**Comparing minimum direct gaps across crystals that contain selenium**

The minimum direct gaps shown below were not measured but calculated, with PBE in VASP, for 14 crystals that contain selenium. The mean atomic mass is listed only for comparison, since it can be found from the formula without any calculation. Calculations like these cannot tell us whether every one of these crystals can actually be made, and some of them exist only on paper.

| crystal | minimum direct gap (eV) | mean atomic mass (u) |
|---|---|---|
| SnSe2O6 (Pa-3) | 2.599 | 41.41 |
| K8SeS3 (Pm-3m) | 2.242 | 40.66 |
| KNaSe (Pnma) | 2.014 | 47.02 |
| Mg6Te2SeS3 (P31m) | 1.937 | 48.02 |
| Mg3CdSe4 (P-43m) | 1.930 | 62.65 |
| Mg5PbTe5Se (P3m1) | 1.663 | 87.14 |
| Mg4Te2SeS (Pm) | 1.543 | 57.93 |
| GeSe4C (Cc) | 1.204 | 66.75 |
| NaSbTeSe (R3m) | 1.179 | 87.83 |
| Ge4Sn2TeSeS4 (Amm2) | 0.679 | 71.90 |
| Ge3SnSe3S (R3m) | 0.412 | 75.70 |
| Cd7Te2Se2S3 (Imm2) | 0.352 | 92.59 |
| ZnPb3Se2S2 (I4/mmm) | 0.290 | 113.63 |
| MgZnSnSe4 (C2/m) | 0.260 | 74.90 |

Reading down the column, we find that the minimum direct gap is largest for SnSe2O6, at 2.599 eV, and smallest for MgZnSnSe4, at 0.260 eV. As a rule of thumb for this table, a higher mean atomic mass mostly comes with a smaller minimum direct gap, even if not every pair of crystals follows it. Not every pair follows the trend, however. Mg5PbTe5Se has a higher mean atomic mass than Ge4Sn2TeSeS4, with 87.14 u compared with 71.90 u, but its minimum direct gap of 1.663 eV is larger than the 0.679 eV of Ge4Sn2TeSeS4.